Mean nearest-neighbour distance and effective electron mass of crystals that contain sulfur

Values: mean nearest-neighbour distance and effective electron mass of 11 crystals that contain sulfur, obtained from PBE+D3(BJ) calculations run in VASP.

```
crystal,structure,mean nearest-neighbour distance (Å),electron mass (mₑ)
Mg2SiSe6S,R3,2.33,1.2
W4SeS7,P3m1,2.42,0.5
Ti2Sn3S10,C2/m,2.47,0.9
Mo2Se3S,P-3m1,2.49,0.6
Mo2TeSe2S,P2_1/m,2.49,0.6
ZrHf2S6,R-3,2.54,0.6
Hf5Se2S8,P-3m1,2.55,0.5
In2SeS,Pm,2.58,0.1
BiSBr,Pnma,2.77,0.4
BiSbSe2S,R3m,2.81,0.3
Bi2Sb6Te6SeS5,Pm,2.87,0.2
```

The largest effective electron mass belongs to Mg2SiSe6S (1.2 mₑ), the smallest to In2SeS (0.1 mₑ). Broadly, effective electron mass and mean nearest-neighbour distance run opposite, so a larger effective electron mass usually means a smaller mean nearest-neighbour distance.

Mo2Se3S goes against this: its effective electron mass is larger than that of W4SeS7 (0.6 mₑ against 0.5 mₑ), yet its mean nearest-neighbour distance is larger (2.49 Å against 2.42 Å). BiSbSe2S and In2SeS form one more exception, as BiSbSe2S has the larger effective electron mass of the two (0.3 mₑ and 0.1 mₑ) but a larger mean nearest-neighbour distance (2.81 Å and 2.58 Å). Mean effective electron mass: 0.3 mₑ for the 3 crystals that contain bismuth, 0.6 mₑ for the rest.